We calculate the Young's modulus and longitudinal speed of sound of 15 crystals that contain gold with EAM, using LAMMPS 22 Jul 2025, and collect the results below.

```
crystal    structure  Young's modulus (GPa)  longitudinal speed of sound (km/s)
Cu6AuPt        Fm-3m                  100.5                                3.62
CuAu7          Fm-3m                   91.5                                3.38
Ni3Au     Cu3Au type                  133.8                                4.12
MgAu3     Cu3Au type                   77.1                                3.39
CuAu3     Cu3Au type                  105.0                                3.47
CoAgAu2         C2/m                  113.8                                3.83
Fe3Ni8Au        Pmmm                  152.8                                4.76
AuPd3     Cu3Au type                  115.8                                4.11
FeAuPt2       P4/mmm                  179.6                                4.23
TiAu4Pt4          Cm                   84.9                                3.52
AgAuPt2         P2/m                  130.6                                3.83
Ag3Au     Cu3Au type                   93.4                                3.51
FeAu7          Fm-3m                  108.7                                3.54
NiAu7          Fm-3m                   94.0                                3.42
FeNiAu2       P4/mmm                  110.4                                3.67
```

At 179.6 GPa, the Young's modulus of FeAuPt2 is the highest in the set. MgAu3 has the lowest, 77.1 GPa. Crystals with a higher Young's modulus mostly have a higher longitudinal speed of sound as well. The trend fails for NiAu7 against TiAu4Pt4: NiAu7 leads in Young's modulus (94.0 GPa against 84.9 GPa), but its longitudinal speed of sound is lower (3.42 km/s against 3.52 km/s). The mean Young's modulus is 137.9 GPa over the 4 crystals that contain iron and 103.7 GPa over the others.